### Table of density and maximum zone-centre phonon frequency without LO shift for crystals that contain potassium

Listed here are the density and maximum zone-centre phonon frequency without LO shift of 15 crystals that contain potassium, each value calculated with PBE in VASP 6.6.1.

| crystal | density (g/cm³) | max. phonon at Γ, no LO shift (cm⁻¹) |
|---|---|---|
| K2TaBiO6 (Fm-3m) | 6.67 | 785.4 |
| KLiTa2O6 (R3m) | 6.48 | 919.6 |
| KBiO2 (R-3m) | 6.45 | 383.5 |
| KLaSn2O6 (Fm-3m) | 6.16 | 784.7 |
| KLaTi2O6 (P4/mmm) | 5.03 | 707.1 |
| KLiTaNbO6 (C2) | 4.83 | 749.0 |
| Cs3KAg2As2 (Pm) | 4.52 | 203.2 |
| KNbO3 (R3m) | 4.46 | 586.0 |
| KIn2PC (P4mm) | 3.94 | 362.2 |
| RbKGeF6 (P3m1) | 3.53 | 560.3 |
| CsKICl (R3m) | 3.08 | 110.5 |
| K2Se (antifluorite) | 2.24 | 115.4 |
| K2Mg2SbP (P3m1) | 2.17 | 304.6 |
| KNa2Cl3 (Immm) | 2.02 | 199.9 |
| KNaCl2 (R-3m) | 2.01 | 177.9 |

Of the crystals listed, K2TaBiO6 has the highest density (6.67 g/cm³) and KNaCl2 the lowest density (2.01 g/cm³). In most pairs of crystals, the one with the higher density also has the higher maximum zone-centre phonon frequency without LO shift.

I note KBiO2 and KLiTaNbO6 as one departure from the rule. The density of KBiO2 (6.45 g/cm³) is higher than that of KLiTaNbO6 (4.83 g/cm³), and still its maximum zone-centre phonon frequency without LO shift, 383.5 cm⁻¹, is lower than 749.0 cm⁻¹. I find another exception in Cs3KAg2As2 versus RbKGeF6. The density is higher for Cs3KAg2As2, 4.52 g/cm³ against 3.53 g/cm³, but the maximum zone-centre phonon frequency without LO shift of Cs3KAg2As2 (203.2 cm⁻¹) is lower than that of RbKGeF6 (560.3 cm⁻¹). Separating out the 7 crystals that contain oxygen gives a mean density of 5.73 g/cm³ for them and 2.94 g/cm³ for the rest. I would point to Cs3KAg2As2 and KNbO3, whose density is 4.52 g/cm³ and 4.46 g/cm³, nearly the same, while the maximum zone-centre phonon frequency without LO shift is 203.2 cm⁻¹ for Cs3KAg2As2 and 586.0 cm⁻¹ for KNbO3.